Each row is one of 17 films with (110) faces. The columns give electron affinity, ionisation energy and band gap. Every value was calculated with HSE06, using VASP. These calculations start from structures relaxed with PBEsol.

| crystal | crystal structure | film | electron affinity (eV) | ionisation energy (eV) | band gap (eV) |
|---|---|---|---|---|---|
| CsF(110) | rock salt | 17.1 Å | 0.83 | 6.557 | 5.729 |
| La2YCu3O6(110) | C2/m | 10.8 Å | 1.30 | 4.911 | 3.607 |
| NaI(110) | rock salt | 6.8 Å | 2.17 | 6.110 | 3.938 |
| BaTe(110) | rock salt | 7.4 Å | 2.42 | 4.030 | 1.614 |
| YScN2(110) | P4/mmm | 7.0 Å | 2.56 | 3.661 | 1.103 |
| AlN(110) | rock salt | 8.6 Å | 3.17 | 5.372 | 2.200 |
| SiGe(110) | zinc blende | 9.8 Å, H-capped | 3.19 | 4.919 | 1.726 |
| In2IBr(110) | Amm2 | 9.8 Å | 3.23 | 5.066 | 1.836 |
| ZnSe(110) | zinc blende | 8.0 Å | 3.29 | 6.328 | 3.042 |
| Pb2SeS(110) | P4/mmm | 9.0 Å | 3.37 | 4.590 | 1.222 |
| GeSn(110) | zinc blende | 8.7 Å, H-capped | 3.44 | 4.827 | 1.387 |
| InSb(110) | zinc blende | 13.8 Å | 3.70 | 4.870 | 1.173 |
| SiGeO4(110) | C222_1 | 15.0 Å | 3.73 | 9.630 | 5.898 |
| BN(110) | zinc blende | 6.4 Å | 3.82 | 7.471 | 3.647 |
| HgTe(110) | zinc blende | 9.2 Å | 4.04 | 5.288 | 1.247 |
| AlAs(110) | – | 8 Å, As at the surface | 4.04 | 5.856 | 1.813 |
| SnSeS(110) | I4_1md | 10.6 Å | 5.00 | 6.325 | 1.326 |

The band gap spans from 1.103 eV for YScN2(110) to 5.898 eV for SiGeO4(110). The trend is positive. A larger band gap usually comes with a higher ionisation energy. La2YCu3O6(110) and SnSeS(110) form an exception. La2YCu3O6(110) has a larger band gap (3.607 eV against 1.326 eV). Its ionisation energy is lower all the same (4.911 eV against 6.325 eV).